**Point defects in crystals that contain silicon compared by distance to the site's neighbours, change in volume per atom, density of states near the Fermi level and substitution energy**

Calculations with HSE06 in the unnamed plane-wave code provided the distance to the site's neighbours, change in volume per atom, density of states near the Fermi level and substitution energy of 15 point defects in crystals that contain silicon, which are summarized in the table below.

\begin{tabular}{lrrrrrr}
\hline
crystal & crystal structure & defect & mean distance to neighbours (Å) & change in volume (\%) & DOS within 0.4 eV of the Fermi level (states/eV per atom) & substitution energy (eV) \\
\hline
Zr2PtIr3Si4 & P-4m2 & Ti-doped, cell of 30 atoms & 3.09 & -0.6 & 0.279 & 1.4 \\
NiSi & P2\_13 & Ge-doped, cell of 32 atoms & 2.45 & 0.9 & 0.253 & 0.6 \\
BaSi2 & CdI2 type & W-doped, cell of 27 atoms & 2.68 & -3.0 & 0.357 & 4.7 \\
CuRh2Si & Heusler & Zn-doped, cell of 32 atoms & 2.52 & 0.3 & 0.233 & -0.9 \\
RuSi & CsCl type & Mn-doped, cell of 32 atoms & 2.44 & -1.0 & 0.101 & 2.3 \\
Ti5Si3 & P6\_3/mcm & Sb-doped, cell of 48 atoms & 2.79 & 1.2 & 0.425 & 0.9 \\
Ta2Si & I4/mcm & Pb-doped, cell of 24 atoms & 3.07 & 1.5 & 0.419 & 4.0 \\
YSi2 & I4\_1/amd & Hf-doped, cell of 30 atoms & 3.00 & -1.2 & 0.332 & 1.4 \\
MoSi2 & I4/mmm & V-doped, cell of 27 atoms & 2.57 & -0.7 & 0.156 & 0.3 \\
CoSi2 & fluorite & Sn-doped, cell of 24 atoms & 2.62 & 6.7 & 0.161 & 3.7 \\
SrPt2Si & P6\_222 & Ca-doped, cell of 36 atoms & 3.50 & -0.5 & 0.301 & -0.1 \\
MnAl2Si & P6\_3/mmc & Zn-doped, cell of 32 atoms & 2.64 & 0.1 & 0.337 & 0.7 \\
ZrNi2Si2 & I4/mmm & Ti-doped, cell of 25 atoms & 2.95 & -1.1 & 0.414 & 1.2 \\
Ti6SiGe2 & P-62m & As-doped, cell of 54 atoms & 2.58 & 0.1 & 0.419 & -0.8 \\
HfNi2Si2 & I4/mmm & Mn-doped, cell of 25 atoms & 2.24 & 0.1 & 0.344 & 2.3 \\
\hline
\end{tabular}

The highest substitution energy in the table belongs to W-doped BaSi2, at 4.7 eV, and the lowest to Zn-doped CuRh2Si, at −0.9 eV. For these crystals, knowing the density of states near the Fermi level says little about the substitution energy. Although Pb-doped Ta2Si and Ti-doped ZrNi2Si2 are very close in density of states near the Fermi level, at 0.419 states/eV per atom and 0.414 states/eV per atom, their values of the substitution energy, 4.0 eV and 1.2 eV, are clearly apart. Defect energies here refer to neutral defects and to exchange of atoms with the pure elements.